The following values of density and electronic permittivity for 6 crystals that contain bismuth are calculated, not measured. The calculations used PBE as implemented in VASP 6.6.1.

| crystal | structure | density (g/cm³) | electronic relative permittivity |
|---|---|---|---|
| CaBi2O4 | spinel | 6.91 | 5.453 |
| NaBiF4 | R-3m | 5.43 | 2.703 |
| YBi2ClO4 | P4/mmm | 7.30 | 5.495 |
| CsBiF6 | R-3 | 4.55 | 2.197 |
| NaZr2BiO6 | C2/m | 4.92 | 4.123 |
| BiSbO4 | Cmmm | 7.41 | 6.442 |

Where the electronic permittivity is higher, the density is usually higher too, although the relation is not strict. NaZr2BiO6 and NaBiF4 run against this trend. The electronic permittivity of NaZr2BiO6 is higher (4.123 versus 2.703), while its density is lower (4.92 g/cm³ versus 5.43 g/cm³). BiSbO4 has the highest density in the table, at 7.41 g/cm³, while CsBiF6 has the lowest, at 4.55 g/cm³.